### Table of formation energy, density of states near the Fermi level, lattice parameter b and volume per atom for crystals of space group F222

Calculations with LDA in SIESTA yield the formation energy, density of states near the Fermi level, lattice parameter b and volume per atom of 8 crystals of space group F222, which the table collects.

```
crystal,formation energy (eV/atom),DOS within 0.2 eV of the Fermi level (states/eV per atom),b (Å),volume per atom (Å³)
TiTaSi4,-0.6446,0.25,8.184,13.775
TiNbSi4,-0.6811,0.25,8.201,13.861
TiMoSi4,-0.6315,0.36,8.116,13.262
ScTaGa2As2,-0.4644,0.39,8.705,16.314
ScTaAl2As2,-0.4600,0.44,8.703,16.353
ScTaIn2As2,-0.2538,0.47,9.063,18.568
SnPb,0.0525,0.52,8.423,28.731
ScTaCd2As2,-0.1468,0.75,8.891,18.058
```

As a tendency, the formation energy is higher in those crystals whose density of states near the Fermi level is higher. ScTaCd2As2 and SnPb depart from this pattern. The density of states near the Fermi level is higher for ScTaCd2As2 (0.75 states/eV per atom) than for SnPb (0.52 states/eV per atom), yet the formation energy of ScTaCd2As2, at −0.1468 eV/atom, is lower than the 0.0525 eV/atom found for SnPb. A mean density of states near the Fermi level of 0.29 states/eV per atom is found for the 3 crystals that contain titanium, compared with 0.51 states/eV per atom for the rest. The series ScTaAl2As2 0.44 states/eV per atom, ScTaGa2As2 0.39 states/eV per atom, ScTaIn2As2 0.47 states/eV per atom replaces one element by the next one down its group, yet the density of states near the Fermi level rises at some steps and falls at others.